**Films with (11-20) faces: mean nearest-neighbour distance and surface energy**

The following table gives the mean nearest-neighbour distance and surface energy of 11 films with (11-20) faces, as calculated with PET-MAD-S 1.6 in UPET 0.3.1.

```
crystal           crystal structure    film  mean nearest-neighbour distance (Å)  surface energy (J/m²)
GaSe(11-20)               NiAs type  13.4 Å                               2.6567                   0.17
NaS(11-20)                 P6_3/mmc   8.9 Å                               2.4595                   0.48
GaBP2(11-20)                   P3m1   3.5 Å                               1.9708                   0.54
GeSn2C(11-20)                   R3m   3.9 Å                               2.2218                   0.57
Al5Sb2P3(11-20)                 R3m   4.1 Å                               2.3643                   0.57
Al3GaAs3P(11-20)                R3m   4.0 Å                               2.3602                   0.67
Ga2PN(11-20)                   P3m1   5.3 Å                               1.9978                   0.68
LiNbO3(11-20)                   R3c   5.2 Å                               1.8485                   1.04
MoSiC2(11-20)                P6_3mc   4.6 Å                               1.8552                   1.96
TiSiC2(11-20)                   R3m   4.8 Å                               1.8659                   2.17
WMoC2(11-20)                  P-6m2   7.2 Å                               2.1086                   3.74
```

The surface energy and the mean nearest-neighbour distance tended to move in opposite directions: where the surface energy was higher, the mean nearest-neighbour distance was usually smaller. An exception to this tendency was Al3GaAs3P(11-20): its surface energy was higher than that of GaBP2(11-20) (0.67 J/m² against 0.54 J/m²), yet its mean nearest-neighbour distance was larger (2.3602 Å against 1.9708 Å). WMoC2(11-20) and LiNbO3(11-20) also departed from the tendency: the surface energy of WMoC2(11-20) was higher (3.74 J/m² compared with 1.04 J/m²), but its mean nearest-neighbour distance (2.1086 Å) was larger than the mean nearest-neighbour distance of LiNbO3(11-20) (1.8485 Å).